Current results on longitudinal speed of sound, Debye temperature and formation energy for crystals that contain carbon

In this round I calculated longitudinal speed of sound, Debye temperature and formation energy for 14 crystals that contain carbon using UPET with PET-MAD-S 1.6, and I list the values here.

```json
[
  {"crystal": "Si2GeC", "structure": "P-4m2", "longitudinal speed of sound (km/s)": 7.54, "elastic Debye temperature (K)": 583.24, "formation energy (eV/atom)": 0.2150},
  {"crystal": "MgSnCS", "structure": "R3m", "longitudinal speed of sound (km/s)": 4.84, "elastic Debye temperature (K)": 312.79, "formation energy (eV/atom)": 0.2597},
  {"crystal": "TaNbC2", "structure": "Imm2", "longitudinal speed of sound (km/s)": 5.74, "elastic Debye temperature (K)": 428.01, "formation energy (eV/atom)": -0.3274},
  {"crystal": "In2CS", "structure": "R-3m", "longitudinal speed of sound (km/s)": 5.18, "elastic Debye temperature (K)": 377.96, "formation energy (eV/atom)": 0.2536},
  {"crystal": "TaC", "structure": "rock salt", "longitudinal speed of sound (km/s)": 5.54, "elastic Debye temperature (K)": 463.89, "formation energy (eV/atom)": -0.7302},
  {"crystal": "Ti4InGeC2", "structure": "P-6m2", "longitudinal speed of sound (km/s)": 6.57, "elastic Debye temperature (K)": 542.74, "formation energy (eV/atom)": -0.8718},
  {"crystal": "Zr3Hf3C4N2", "structure": "P321", "longitudinal speed of sound (km/s)": 6.40, "elastic Debye temperature (K)": 533.78, "formation energy (eV/atom)": -1.2482},
  {"crystal": "Ge2Pb3C", "structure": "Cm", "longitudinal speed of sound (km/s)": 3.17, "elastic Debye temperature (K)": 180.07, "formation energy (eV/atom)": 0.7248},
  {"crystal": "Ti2MoCN2", "structure": "P3m1", "longitudinal speed of sound (km/s)": 8.22, "elastic Debye temperature (K)": 684.45, "formation energy (eV/atom)": -1.2517},
  {"crystal": "Hf5SnC6", "structure": "P-62m", "longitudinal speed of sound (km/s)": 5.50, "elastic Debye temperature (K)": 424.73, "formation energy (eV/atom)": -0.5431},
  {"crystal": "NbWC", "structure": "P4/nmm", "longitudinal speed of sound (km/s)": 6.08, "elastic Debye temperature (K)": 464.48, "formation energy (eV/atom)": -0.4282},
  {"crystal": "TaNb2W3C5", "structure": "Cm", "longitudinal speed of sound (km/s)": 5.93, "elastic Debye temperature (K)": 480.58, "formation energy (eV/atom)": -0.3096},
  {"crystal": "ZrV5CN5", "structure": "P3m1", "longitudinal speed of sound (km/s)": 8.90, "elastic Debye temperature (K)": 829.80, "formation energy (eV/atom)": -1.1292},
  {"crystal": "Ti4TaC2N3", "structure": "R3m", "longitudinal speed of sound (km/s)": 8.02, "elastic Debye temperature (K)": 718.66, "formation energy (eV/atom)": -1.5181}
]
```

The formation energy ranges from −1.5181 eV/atom for Ti4TaC2N3 to 0.7248 eV/atom for Ge2Pb3C. On the whole, a lower formation energy is mostly found in the crystals whose Debye temperature is higher. The trend does not hold for Si2GeC and TaC. Although the Debye temperature of Si2GeC is higher (583.24 K compared with 463.89 K), its formation energy of 0.2150 eV/atom is higher than the −0.7302 eV/atom of TaC. I also found TaNb2W3C5 and Hf5SnC6 to go against the trend. The Debye temperature of TaNb2W3C5 is higher, at 480.58 K compared with 424.73 K for Hf5SnC6, but its formation energy is higher, at −0.3096 eV/atom against −0.5431 eV/atom. I split the table: the mean formation energy is −1.2868 eV/atom for the 4 crystals that contain nitrogen and −0.1757 eV/atom for the remaining ones.

Calculations of this kind do not show whether all of these crystals can be made, and some of them exist only on paper.